Listed here are the defect formation energy and maximum shift of a host atom of 8 hydrogen interstitials, each value calculated with SevenNet-l3i5 in SevenNet.

```
crystal  crystal structure                            defect  defect formation energy (eV)  max. shift of a host atom (Å)
W2B                 I4/mcm  H interstitial, cell of 25 atoms                           0.5                            0.1
Al4Cu               I4/mmm  H interstitial, cell of 26 atoms                           0.2                            0.1
PtRh                  R-3m  H interstitial, cell of 33 atoms                           0.4                            0.1
YRh2           cubic Laves  H interstitial, cell of 25 atoms                          -0.1                            0.2
GeC                   Imm2  H interstitial, cell of 31 atoms                           0.0                            0.2
VC               rock salt  H interstitial, cell of 33 atoms                           1.1                            0.2
Sr3P2                P-3m1  H interstitial, cell of 31 atoms                           0.0                            0.4
ZrHf3O8              I-42m  H interstitial, cell of 25 atoms                           1.9                            0.6
```

Sorting the crystals by defect formation energy does not bring their maximum shift of a host atom into any recognisable order. No crystal here has a defect formation energy above that of the H interstitial in ZrHf3O8 (1.9 eV) or below that of the H interstitial in YRh2 (-0.1 eV).

The defects carry no charge, and each energy assumes that atoms are exchanged with the pure elements.